The maximum zone-centre phonon frequency without LO shift, mean nearest-neighbour distance, density and formation energy of crystals that contain selenium

For 17 crystals that contain selenium, we calculated the maximum zone-centre phonon frequency without LO shift, mean nearest-neighbour distance, density and formation energy with SevenNet-0, using SevenNet, and gathered the results in the table.

```
crystal,structure,"max. phonon at Γ, no LO shift (cm⁻¹)",mean nearest-neighbour distance (Å),density (g/cm³),formation energy (eV/atom)
PtPb3Te2Se2,Pm,209.9,2.784,8.285,-0.3881
CsNbSe3,cubic perovskite,115.0,2.822,5.424,-0.7556
Ge3Sb2Te3Se3,C2/m,181.8,2.779,5.665,-0.1383
AlGaIn2Se6,R3,259.9,2.595,5.489,-0.5024
MgZn3Se4,P3m1,280.4,2.497,4.550,-0.8462
InPbAsSe,R3m,186.1,2.752,5.767,-0.3095
CaZrAl2Se6,I-42m,323.4,2.603,4.867,-0.9049
Ti3SiSe8,C2/m,359.9,2.487,5.100,-0.8002
MgZnSiSe4,C2/m,384.9,2.405,4.195,-0.5434
Ge3Bi2Te3Se3,C2/m,182.7,2.800,6.378,-0.1757
Mg6TeSe5,P3m1,291.3,2.613,3.290,-1.1822
LaYTi2Se6,Fm-3m,262.5,2.672,5.510,-1.2030
Sn4Se3S5,Cm,269.6,2.643,4.666,-0.3675
Na2SeO,P31m,594.1,2.161,2.883,-0.9716
MgZn3Se4,Pm-3m,225.3,2.708,5.607,-0.6092
Sn4Pb2Te3Se3,P2/m,150.4,3.092,6.723,-0.4207
Mg2TeSe,Pmn2_1,259.5,2.657,3.481,-1.0553
```

Here density and mean nearest-neighbour distance go hand in hand. Where the density is higher, the mean nearest-neighbour distance is usually larger too. Ti3SiSe8 and Mg2TeSe go against this trend. Ti3SiSe8 has the higher density (5.100 g/cm³ against 3.481 g/cm³), yet its mean nearest-neighbour distance is smaller, at 2.487 Å against 2.657 Å.

The 3 crystals that contain lead have a mean density of 6.925 g/cm³, compared with 4.793 g/cm³ for the rest. Of all the crystals here, PtPb3Te2Se2 has the highest density (8.285 g/cm³) and Na2SeO the lowest (2.883 g/cm³).